We begin with a table of 14 films that contain nitrogen, giving the band gap, electron affinity and ionisation energy of each as calculated with PBE in the program CP2K. The crystal structures had been relaxed beforehand with PBEsol.

<table>
<tr><th>crystal</th><th>crystal structure</th><th>film</th><th>band gap (eV)</th><th>electron affinity (eV)</th><th>ionisation energy (eV)</th></tr>
<tr><td>NbNO(001)</td><td>P2_1/c</td><td>7.6 Å</td><td>1.67</td><td>5.1</td><td>6.793</td></tr>
<tr><td>TaNO(001)</td><td>C2/m</td><td>6.4 Å</td><td>2.00</td><td>4.1</td><td>6.062</td></tr>
<tr><td>ZnGeN2(11-20)</td><td>R3m</td><td>8.0 Å</td><td>0.43</td><td>5.1</td><td>5.500</td></tr>
<tr><td>ZnSiN2(11-20)</td><td>R3m</td><td>9.2 Å</td><td>1.27</td><td>4.2</td><td>5.453</td></tr>
<tr><td>AlIn3N4(11-20)</td><td>P3m1</td><td>8.6 Å</td><td>0.67</td><td>4.7</td><td>5.355</td></tr>
<tr><td>In3As2N(100)</td><td>Imm2</td><td>6.0 Å</td><td>0.67</td><td>4.3</td><td>4.960</td></tr>
<tr><td>AlBN2(010)</td><td>Cm</td><td>4.0 Å</td><td>1.03</td><td>3.7</td><td>4.735</td></tr>
<tr><td>B2PN(11-20)</td><td>P3m1</td><td>10.1 Å</td><td>0.49</td><td>4.1</td><td>4.583</td></tr>
<tr><td>ScAlGaN3(11-20)</td><td>P3m1</td><td>8.1 Å</td><td>1.84</td><td>2.7</td><td>4.527</td></tr>
<tr><td>Cs2NF(100)</td><td>Imm2</td><td>7.4 Å</td><td>0.74</td><td>3.3</td><td>4.074</td></tr>
<tr><td>NaLiH4N2(010)</td><td>Fdd2</td><td>6.3 Å</td><td>2.26</td><td>1.5</td><td>3.755</td></tr>
<tr><td>Sc2InN3(10-10)</td><td>P-3m1</td><td>11.2 Å</td><td>0.30</td><td>3.4</td><td>3.716</td></tr>
<tr><td>ScAlN2(110)</td><td>P4/mmm</td><td>10.7 Å</td><td>1.31</td><td>2.4</td><td>3.678</td></tr>
<tr><td>Sr3GaN3(0001)</td><td>P6_3/m</td><td>5.4 Å</td><td>0.89</td><td>2.4</td><td>3.266</td></tr>
</table>

The electron affinity and the ionisation energy broadly rise together: the crystals with a larger electron affinity are, for the most part, those with a higher ionisation energy. Compare AlIn3N4(11-20) with TaNO(001): AlIn3N4(11-20) has the larger electron affinity, 4.7 eV as against 4.1 eV, and yet its ionisation energy (5.355 eV) is lower than that of TaNO(001) (6.062 eV). Splitting the table, the mean ionisation energy is 3.974 eV for the 3 crystals that contain scandium and 4.958 eV for the remaining ones. No crystal in the table exceeds the ionisation energy of NbNO(001), which is 6.793 eV, and none falls below that of Sr3GaN3(0001), which is 3.266 eV.